Calculations with PBE in VASP 6.6.1 give the band gap, mean nearest-neighbour distance and surface energy of the 9 films that contain tellurium listed below.

```
crystal            crystal structure    film  band gap (eV)  mean nearest-neighbour distance (Å)  surface energy (J/m²)
Pb3Te2Se(10-10)                P-3m1  15.8 Å           0.62                               3.0509                   0.30
Na2Te(010)                      Pnma   7.2 Å           1.60                               3.0289                   0.31
Pb2TeS(11-20)                   R-3m   6.7 Å           0.00                               2.9678                   0.46
CdHg4Te5(100)                  I-4m2   7.1 Å           0.75                               2.8283                   0.15
HfSiTe(100)                   P4/nmm   5.5 Å           0.00                               2.7028                   1.41
Cd3TeSe2(11-20)                 P3m1   9.0 Å           1.29                               2.6677                   0.21
Ru2Sb2TeS(100)                  P2_1  11.9 Å           0.00                               2.4821                   0.93
Be2Cd2TeS3(11-20)               P3m1   3.9 Å           2.71                               2.2309                  -0.09
ZnTeO4(100)                     Pnma   4.9 Å           0.00                               1.8919                   1.30
```

- The surface energy and the band gap tend to move in opposite directions: a higher surface energy usually comes with a smaller band gap.
- The tendency does not hold for Na2Te(010) and CdHg4Te5(100). The surface energy of Na2Te(010) is higher (0.31 J/m² against 0.15 J/m²), but its band gap is larger (1.60 eV against 0.75 eV).
- Of all entries, HfSiTe(100) shows the highest surface energy and Be2Cd2TeS3(11-20) the lowest surface energy.